Calculated mean nearest-neighbour distance and surface energy for films with (11-20) faces that contain tellurium

The table below lists the mean nearest-neighbour distance and surface energy of 14 films with (11-20) faces that contain tellurium, all calculated with PET-MAD-S 1.6 in UPET.

```
crystal	crystal structure	film	mean nearest-neighbour distance (Å)	surface energy (J/m²)
BeTe(11-20)	wurtzite	12.0 Å	2.4086	0.4
Mg3HgTe3S(11-20)	P3m1	8.9 Å	2.6268	0.3
LiSbTe2(11-20)	P-3m1	6.4 Å	2.9068	0.5
SnPbTeSe(11-20)	R3m	8.8 Å	2.8582	0.2
Zn3Te2Se(11-20)	P3m1	8.4 Å	2.5055	0.3
PdPtTe2(11-20)	R3m	4.0 Å	2.5540	0.6
Zn2TeS(11-20)	P3m1	8.1 Å	2.3636	0.2
GaAuTe2(11-20)	P3m1	8.8 Å	2.6303	0.1
Pb3Te2Se(11-20)	P-3m1	4.6 Å	2.9313	0.2
Mg4TeSeS2(11-20)	P3m1	4.2 Å	2.4300	0.4
AlCuTe2(11-20)	R-3m	4.0 Å	2.4743	0.0
Hg3TeS2(11-20)	P3m1	4.4 Å	2.5326	0.1
Mg2ZnHgTe4(11-20)	R3m	6.9 Å	2.7018	0.3
GeTe(11-20)	R3m	8.4 Å	2.7869	0.3
```

The mean nearest-neighbour distance ranges from 2.3636 Å for Zn2TeS(11-20) up to 2.9313 Å for Pb3Te2Se(11-20). Knowing the mean nearest-neighbour distance of a crystal here tells you little about its surface energy. With a mean nearest-neighbour distance of 2.5540 Å, PdPtTe2(11-20) is very close to Hg3TeS2(11-20) at 2.5326 Å. Even so, the surface energy of PdPtTe2(11-20) is 0.6 J/m², clearly apart from the 0.1 J/m² of Hg3TeS2(11-20).